Point defects in crystals that contain oxygen: change in volume per atom, distance to the site's neighbours and maximum gap near the Fermi level from calculation

For 12 point defects in crystals that contain oxygen, the change in volume per atom, distance to the site's neighbours and maximum gap near the Fermi level were calculated with PBEsol in SIESTA 5.4.2, and the table gathers the results.

| crystal | crystal structure | defect | change in volume (%) | mean distance to neighbours (Å) | max. gap near the Fermi level (eV) |
|---|---|---|---|---|---|
| Si3Bi2O9 | P6_3/m | H-doped, cell of 28 atoms | 1.10 | 1.69 | 2.4 |
| W3MoO12 | Pmm2 | V-doped, cell of 32 atoms | -0.74 | 1.82 | 0.3 |
| AlGaAg2O4 | P-3m1 | Si-doped, cell of 32 atoms | 0.28 | 1.85 | 0.7 |
| SrWO4 | I4_1/a | 12.5% N | 1.15 | 1.86 | 2.8 |
| WO3 | P4/nmm | Rh-doped, cell of 32 atoms | -0.71 | 1.89 | 0.6 |
| LaYNb2O8 | C2 | 6.25% H | -0.39 | 1.90 | 3.0 |
| TiSiO4 | Cmmm | 12.5% Al | 0.80 | 1.91 | 1.1 |
| Ta2O5 | Cmmm | 5% H | 0.09 | 1.99 | 2.2 |
| In2O3 | R-3c | 25% Sn | 2.54 | 2.19 | 0.3 |
| ScTaO4 | I-4m2 | 5% F | 0.73 | 2.23 | 2.9 |
| LiScBi2O7 | C2 | 4.76% N | 0.46 | 2.24 | 0.4 |
| Na3BrO | Pm-3m | 14.3% S | -0.85 | 3.11 | 2.1 |

No other crystal in the table reaches the distance to the site's neighbours of Na3BrO with 14.3% S, 3.11 Å, and none falls below that of H-doped Si3Bi2O9, 1.69 Å. Knowing the change in volume per atom of a crystal here says little about its distance to the site's neighbours.